The elastic constant C33 and density of 11 crystals that contain lithium, calculated at the PBE level with the unnamed plane-wave code, are listed in the table.

<table>
<tr><th>crystal</th><th>structure</th><th>C33 (GPa)</th><th>density (g/cm³)</th></tr>
<tr><td>Li2TaNbO6</td><td>R-3</td><td>274.96</td><td>5.87</td></tr>
<tr><td>LiGe2BiO6</td><td>P4/mmm</td><td>258.12</td><td>6.95</td></tr>
<tr><td>LiGaO2</td><td>R-3m</td><td>203.94</td><td>4.92</td></tr>
<tr><td>LiBiO3</td><td>R-3c</td><td>157.36</td><td>7.07</td></tr>
<tr><td>Li2ZnSeO</td><td>P4/mmm</td><td>146.90</td><td>4.50</td></tr>
<tr><td>Li4CdP2</td><td>R-3m</td><td>98.50</td><td>2.50</td></tr>
<tr><td>LiInTeSe</td><td>P3m1</td><td>52.52</td><td>5.46</td></tr>
<tr><td>Li3SI</td><td>R3</td><td>46.09</td><td>2.81</td></tr>
<tr><td>Na3LiI4</td><td>R-3m</td><td>28.05</td><td>3.69</td></tr>
<tr><td>LiAgC12</td><td>P6/mmm</td><td>4.32</td><td>2.32</td></tr>
<tr><td>LiCdC12</td><td>P6/mmm</td><td>2.09</td><td>2.23</td></tr>
</table>

A broad positive correlation between density and elastic constant C33 is observed, with a higher density mostly going together with a higher elastic constant C33. One counterexample is found in LiBiO3, whose density is higher than that of Li2TaNbO6 (7.07 g/cm³ against 5.87 g/cm³) while its elastic constant C33 is lower (157.36 GPa against 274.96 GPa).

A mean density of 5.86 g/cm³ is found for the 5 crystals that contain oxygen, and of 3.17 g/cm³ for the others. The upper end of the density range is occupied by LiBiO3 (7.07 g/cm³) and the lower end by LiCdC12 (2.23 g/cm³).

It is known that PBE tends to give slightly larger volumes than measured, and hence slightly low densities.